The table below contains 11 point defects in crystals that contain nitrogen. For each of them it gives the gap between filled and empty levels and maximum shift of a host atom, which were calculated with GFN1-xTB using tblite.

```
crystal	crystal structure	defect	gap between filled and empty levels (eV)	max. shift of a host atom (Å)
B2PN	Cm	N interstitial, cell of 37 atoms	0.00	0.5
B5P4N	Cm	B vacancy (site 3 of 5), cell of 29 atoms	0.00	0.4
ZrSi2N4	Pm	Si interstitial, cell of 29 atoms	0.10	1.6
ZrSi5N8	I-4	Si vacancy (site 1 of 2), cell of 27 atoms	0.32	1.4
Si4GeSnN8	Pm	Si vacancy (site 3 of 4), cell of 27 atoms	0.55	1.6
B5AsP2N2	Cm	P-on-B antisite (site 3 of 5), cell of 40 atoms	1.61	0.4
AlB5N6	Cm	O interstitial, cell of 37 atoms	1.62	0.9
B2AsN	P-4m2	As-on-N antisite, cell of 32 atoms	1.85	0.3
B6PN5	R3	P-on-B antisite (site 1 of 4), cell of 48 atoms	3.58	0.4
BN	Fmm2	O interstitial, cell of 25 atoms	3.71	0.2
Si2GeN4	P2_1/m	Si-on-Ge antisite, cell of 28 atoms	3.74	0.1
```

Looking at the gap between filled and empty levels and the maximum shift of a host atom side by side, one tends to fall as the other rises. Compare the Si vacancy in Si4GeSnN8 with the N interstitial in B2PN. Although the Si vacancy in Si4GeSnN8 has the larger gap between filled and empty levels (0.55 eV, against 0.00 eV for the N interstitial in B2PN), its maximum shift of a host atom of 1.6 Å is larger than the 0.5 Å of the N interstitial in B2PN.